In this section we compare 15 point defects in crystals that contain tellurium. With PBE+D3(BJ) in GPAW, we calculate their maximum gap near the Fermi level and defect formation energy, which the table lists.

| crystal | crystal structure | defect | max. gap near the Fermi level (eV) | defect formation energy (eV) |
|---|---|---|---|---|
| Bi6TeSe5 | P3m1 | Se-on-Bi antisite (site 1 of 6), cell of 36 atoms | 0.20 | -0.385 |
| Sb4Te5S | P1 | Sb vacancy (site 2 of 4), cell of 29 atoms | 0.21 | 1.641 |
| Sb2TeSe2 | R3m | Sb-on-Se antisite (3-fold site), cell of 35 atoms | 0.22 | 0.974 |
| Ga2TeSe | P-6m2 | Te-on-Se antisite, cell of 32 atoms | 0.24 | 0.450 |
| BiSbTe3 | R-3m | Bi vacancy, cell of 29 atoms | 0.27 | 2.304 |
| ScSb3Te6 | R3m | Te vacancy (site 4 of 6), cell of 29 atoms | 0.28 | 1.488 |
| BiSb3Te5Se | Cm | Sb vacancy (site 3 of 3), cell of 29 atoms | 0.30 | 1.977 |
| LaGaTe3 | P3m1 | Te interstitial, cell of 36 atoms | 0.37 | 0.688 |
| In4TeSe2S | P3m1 | Te vacancy, cell of 31 atoms | 0.38 | 1.506 |
| Bi3SbTe5S | Cm | Bi vacancy (site 3 of 3), cell of 29 atoms | 0.38 | 2.271 |
| Ga4TeSe2S | P3m1 | Te-on-S antisite, cell of 32 atoms | 0.51 | 0.755 |
| WMoTeSe3 | P3m1 | Te-on-Se antisite (site 3 of 3), cell of 24 atoms | 0.54 | 0.649 |
| W4TeSe7 | P3m1 | Se vacancy (site 5 of 7), cell of 35 atoms | 0.55 | 3.127 |
| Al4TeSe2S | P3m1 | Se-on-S antisite, cell of 32 atoms | 0.60 | 0.401 |
| Al2TeSe | R3m | Al interstitial, cell of 29 atoms | 0.90 | 1.839 |

The Al interstitial in Al2TeSe has the largest maximum gap near the Fermi level in the table (0.90 eV), and the Se-on-Bi antisite in Bi6TeSe5 has the smallest maximum gap near the Fermi level (0.20 eV). We find no clear connection between the maximum gap near the Fermi level and the defect formation energy of these crystals. If we split the table, the 6 crystals that contain antimony reach a mean maximum gap near the Fermi level of 0.28 eV, and the rest reach 0.48 eV. The defects are neutral, and their energies are for atoms exchanged with the pure elements.